## Elastic constant C44, elastic constant C33 and band gap of crystals of the CdI2 type

In this section we compare 8 crystals of the CdI2 type. With r2SCAN+D3(BJ) in VASP 6.6.1, we calculate their elastic constant C44, elastic constant C33 and band gap, which the table lists.

\begin{tabular}{lrrr}
\hline
crystal & C44 (GPa) & C33 (GPa) & band gap (eV) \\
\hline
PtS2 & 26.8 & 25.55 & 0.74 \\
TiTe2 & 17.8 & 41.37 & 0.00 \\
TaS2 & 16.1 & 51.33 & 0.00 \\
TiSe2 & 15.3 & 40.48 & 0.00 \\
TaSe2 & 14.9 & 47.86 & 0.00 \\
ZrSe2 & 11.3 & 38.96 & 0.60 \\
HfSe2 & 10.9 & 37.47 & 0.82 \\
HfS2 & 10.2 & 37.91 & 1.36 \\
\hline
\end{tabular}

The series TiSe2 0.00 eV, ZrSe2 0.60 eV, HfSe2 0.82 eV replaces one element by the next one down its group, and each step raises the band gap. Crystals with a larger band gap tend to have a lower elastic constant C33. Compared with PtS2, HfS2 goes against the trend. It has a larger band gap, 1.36 eV instead of 0.74 eV, and still its elastic constant C33 of 37.91 GPa is higher than the 25.55 GPa of PtS2.